Table of distance to the site's neighbours and change in volume per atom for germanium-doped crystals that contain arsenic

Here we look at 12 germanium-doped crystals that contain arsenic. Their distance to the site's neighbours and change in volume per atom were calculated in VASP with PBE, and the table below shows the results.

| crystal | crystal structure | defect | mean distance to neighbours (Å) | change in volume (%) |
|---|---|---|---|---|
| In4AsP3 | P-43m | Ge-doped, cell of 32 atoms | 2.6272 | 0.8 |
| Al3GaInAs5 | R3m | Ge-doped, cell of 40 atoms | 2.5675 | 0.8 |
| GaIn4AsP4 | R3m | Ge-doped, cell of 30 atoms | 2.6079 | 0.7 |
| AlIn2Sb2As | Imm2 | Ge-doped, −4.5% biaxial strain in the (001) plane, cell of 30 atoms | 2.6379 | 0.6 |
| Al5GaAs6 | Cm | Ge-doped, cell of 36 atoms | 2.4596 | 0.2 |
| AlGa2As2N | Imm2 | Ge-doped, cell of 30 atoms | 2.4128 | 0.2 |
| GaInAsP | Pm | Ge-doped, cell of 24 atoms | 2.5754 | 0.1 |
| Ga2SbAs | R3m | Ge-doped, cell of 28 atoms | 2.4936 | -0.1 |
| In2SbAs | P4mm | Ge-doped, cell of 32 atoms | 2.5312 | -0.3 |
| AlGaSbAs | Pmm2 | Ge-doped, −3% biaxial strain in the (001) plane, cell of 32 atoms | 2.4527 | -0.6 |
| Ga4In2As5P | Pm | Ge-doped, cell of 24 atoms | 2.5142 | -0.7 |
| B2SbAs | R3m | Ge-doped, cell of 28 atoms | 2.1029 | -2.2 |

As for the distance to the site's neighbours, the two ends of the range are marked by Ge-doped AlIn2Sb2As with 2.6379 Å and by Ge-doped B2SbAs with 2.1029 Å. As a rule, though not without exceptions, the crystals whose distance to the site's neighbours is larger are also those whose change in volume per atom is larger.

Not every pair follows the trend. Compare Ge-doped Ga4In2As5P and Ge-doped AlGa2As2N: the distance to the site's neighbours is 2.5142 Å for Ge-doped Ga4In2As5P and 2.4128 Å for Ge-doped AlGa2As2N, while the change in volume per atom is -0.7 % and 0.2 %, so here the change in volume per atom is smaller for the crystal whose distance to the site's neighbours is larger. Averaged over the 7 crystals that contain indium, the distance to the site's neighbours comes to 2.5802 Å, compared with 2.3843 Å for the rest of the table.